This table holds formation energy and mean nearest-neighbour distance for 16 crystals of space group P3m1. The calculations used r2SCAN as implemented in VASP. Mean atomic masses come from the formulas, not from the calculations.

| crystal | mean atomic mass (u) | formation energy (eV/atom) | mean nearest-neighbour distance (Å) |
|---|---|---|---|
| TiSiSn2O8 | 36.8 | −2.2277 | 1.7380 |
| Y3Al3Ga2N8 | 37.4 | −1.2440 | 1.9808 |
| TaVN2 | 65.0 | −1.1051 | 2.0122 |
| Zn2Cd4Se5S | 83.9 | −0.7659 | 2.5302 |
| ZnCd2HgS4 | 77.4 | −0.6634 | 2.4699 |
| GaSiCN | 31.0 | −0.5579 | 1.8537 |
| NaBiTeSe | 109.6 | −0.5470 | 2.8777 |
| Mg4ZnHgAs4 | 66.3 | −0.5127 | 2.6688 |
| Mg2HgAs2 | 79.8 | −0.4271 | 2.7237 |
| Hg3TeSe2 | 147.9 | −0.2117 | 2.7042 |
| Nb2CoNi2Si4 | 52.7 | −0.1980 | 2.3500 |
| Ru2SiGe3 | 74.7 | 0.1643 | 2.4307 |
| AlB3As3N | 37.3 | 0.2469 | 1.9596 |
| ZnAg2GeH8 | 30.2 | 0.4188 | 1.6153 |
| Ge3Sn2C3 | 61.4 | 0.6765 | 2.0053 |
| Si3Sn4C9 | 41.7 | 0.9344 | 1.9039 |

The largest mean nearest-neighbour distance is found for NaBiTeSe (2.8777 Å), the smallest mean nearest-neighbour distance for ZnAg2GeH8 (1.6153 Å). Where the mean nearest-neighbour distance is larger, the mean atomic mass is usually higher too. Mg4ZnHgAs4 is an exception. Its mean nearest-neighbour distance is larger than that of ZnCd2HgS4 (2.6688 Å against 2.4699 Å), but its mean atomic mass is lower (66.3 u against 77.4 u). With 2.7237 Å and 2.7042 Å, Mg2HgAs2 and Hg3TeSe2 are nearly equal in mean nearest-neighbour distance. Their mean atomic mass is not: 79.8 u versus 147.9 u.

Whether every crystal here can be made is not clear from these calculations. Some are hypothetical.